Calculated values of the minimum optical phonon frequency and maximum zone-centre phonon frequency without LO shift are reported for 15 crystals of two elements. All calculations were performed with MACE at the MACE-MPA-0 level.

```
crystal   structure  min. optical phonon at Γ (cm⁻¹)  max. phonon at Γ, no LO shift (cm⁻¹)
WO3       ReO3 type                          -100.19                                   576
Hf3V2          P3m1                           -26.92                                   264
ReW3       P4_2/mmc                            51.18                                   221
Au3Bi         Fm-3m                            58.64                                    79
HfNb           C2/m                            66.85                                   159
Pd5Ge2         R-3m                            70.55                                   214
Co2Cu3         R-3m                            71.50                                   235
NiBi      NiAs type                            86.64                                   184
HfAu2        I4/mmm                            96.15                                   149
Ni2Cu3         Immm                            98.56                                   237
CuSe       P4_2/mmc                           110.44                                   218
CrIr3    Cu3Au type                           115.69                                   183
Co8Pt        I4/mmm                           119.25                                   240
IrO2         rutile                           132.35                                   661
TiH        P4_2/mmc                           166.93                                  1427
```

The upper end of the minimum optical phonon frequency range is occupied by TiH (166.93 cm⁻¹) and the lower end by WO3 (-100.19 cm⁻¹). The minimum optical phonon frequency and the maximum zone-centre phonon frequency without LO shift of the listed crystals do not appear to be correlated in any clear way. In the table, imaginary phonon frequencies are reported as negative values. Their presence shows that the structure is not stable in the given form.